**Minimum direct gaps of crystals of three elements from calculation**

Calculations with PBE0 in VASP supply the minimum direct gaps of 7 crystals of three elements, and the table collects the results. It should be kept in mind that the geometries come from a prior relaxation with PBEsol. Mean atomic mass is included for comparison, but it comes from the formula and not from the calculations.

| crystal | structure | minimum direct gap (eV) | mean atomic mass (u) |
|---|---|---|---|
| Mg2GeO4 | spinel | 5.881 | 26 |
| MnSiN2 | Pna2_1 | 5.115 | 28 |
| V2ZnO6 | C2 | 4.948 | 29 |
| AlAgO2 | P6_3/mmc | 4.936 | 42 |
| VInO4 | I4_1/amd | 4.934 | 38 |
| LaTaO4 | P-4m2 | 4.768 | 64 |
| CuBiO2 | P2_1/m | 2.872 | 76 |

The two ends of the table in minimum direct gap are Mg2GeO4, with 5.881 eV, and CuBiO2, with 2.872 eV, the former having the largest minimum direct gap and the latter the smallest minimum direct gap. A general trend links the two properties, in that a higher mean atomic mass usually comes with a smaller minimum direct gap. Compare AlAgO2 with VInO4: AlAgO2 has the higher mean atomic mass, 42 u against 38 u, while its minimum direct gap of 4.936 eV is larger than the 4.934 eV of VInO4.